Volume per atom, formation energy and density of crystals of space group C2/m

Using optB88-vdW in CP2K 2026.2, we calculated the volume per atom, formation energy and density of 10 crystals of space group C2/m, and the results are listed below. For mean atomic mass, the formula is all that is needed, so this column is not a calculated property.

| crystal | volume per atom (Å³) | formation energy (eV/atom) | density (g/cm³) | mean atomic mass (u) |
|---|---|---|---|---|
| PdGeS3 | 21.791 | -0.499 | 4.2 | 55.05 |
| AuBiCl4 | 28.926 | -0.755 | 5.2 | 91.29 |
| TiSn2Se6 | 25.858 | -0.540 | 5.4 | 84.35 |
| Cd3SeS2 | 22.054 | -0.657 | 6.0 | 80.05 |
| WSnTeSe3 | 29.253 | -0.220 | 6.3 | 111.18 |
| Hf3TiSe8 | 24.701 | -1.386 | 6.8 | 101.26 |
| Zr3CN2 | 12.419 | -1.756 | 7.0 | 52.28 |
| TaPt2Se6 | 22.960 | -0.452 | 8.4 | 116.10 |
| ZrHf3Ti2N6 | 11.074 | -2.069 | 10.1 | 67.21 |
| Hf3Ti2TaN6 | 10.816 | -1.944 | 11.5 | 74.68 |

In most cases, the crystals with a larger volume per atom also show a higher mean atomic mass. Counterexample: AuBiCl4, volume per atom 28.926 Å³, mean atomic mass 91.29 u, against TaPt2Se6, volume per atom 22.960 Å³, mean atomic mass 116.10 u. The volume per atom is larger for AuBiCl4, the mean atomic mass lower. At the top end of the volume per atom range sits WSnTeSe3 with 29.253 Å³, and at the bottom end sits Hf3Ti2TaN6 with 10.816 Å³. A mean volume per atom of 11.436 Å³ applies to the 3 crystals that contain nitrogen, against 25.078 Å³ for all other entries.